This table covers 9 crystals that contain vanadium. For each it gives volume per atom and Debye temperature, as calculated with PBEsol using VASP.

```
crystal     structure  volume per atom (Å³)  elastic Debye temperature (K)
V4CN3           Pm-3m                 8.530                            921
TiVN2          P4/mmm                 8.883                            892
HfV5N6          P-6m2                 8.831                            793
VMoSi4           C2/m                12.918                            752
K2TaVO6         Fm-3m                11.735                            644
VInFe2        Heusler                12.748                            448
VNiSb    half-Heusler                16.397                            340
Ta2VMo3        P4/mmm                15.598                            333
VAu3           P4/mmm                16.103                            218
```

The Debye temperature ranges from 218 K for VAu3 to 921 K for V4CN3. Most pairs of crystals follow one pattern. The one with the higher Debye temperature has the smaller volume per atom. This does not hold for TiVN2 and HfV5N6. TiVN2 has the higher Debye temperature of the two, 892 K against 793 K. Its volume per atom of 8.883 Å³ is larger than the 8.831 Å³ of HfV5N6. Crystals that contain nitrogen, 3 of them, have a mean Debye temperature of 869 K. The remaining ones have a mean of 456 K.